## Calculated values of density and volume per atom for crystals that contain silicon

The following table gives the density and volume per atom for 11 crystals that contain silicon. These values come from SevenNet-0 calculations carried out in SevenNet. Unlike the other columns, the mean atomic mass is derived from the formula rather than calculated.

```
crystal                density (g/cm³)  mean atomic mass (u)  volume per atom (Å³)
SiGeO4 (Pc)                       2.85                    27                 15.99
Si5GeSn2 (Cm)                     3.91                    56                 23.90
Si3GeO8 (Pmmm)                    4.66                    24                  8.45
SiGe2Sn (P-4m2)                   4.77                    73                 25.44
Zr2SiGeO8 (I-4)                   5.42                    34                 10.49
SnSiO4 (P2_12_12)                 5.82                    35                 10.02
LaRhSi3 (I4mm)                    5.94                    65                 18.22
HfTiSi2 (Pmn2_1)                  7.29                    71                 16.09
HfSiC2 (P3m1)                     7.42                    58                 12.90
Ni6SiGe (P4/mmm)                  8.54                    57                 11.01
TiPtSi (half-Heusler)             8.75                    90                 17.15
```

Crystals with a higher mean atomic mass tend to have a larger volume per atom as well. Compared with Si5GeSn2, HfTiSi2 has a higher mean atomic mass (71 u against 56 u) but a smaller volume per atom (16.09 Å³ against 23.90 Å³), contrary to the trend. A further exception involves SnSiO4 and SiGeO4: SnSiO4 has the higher mean atomic mass (35 u against 27 u for SiGeO4), while its volume per atom (10.02 Å³) is smaller than that of SiGeO4 (15.99 Å³).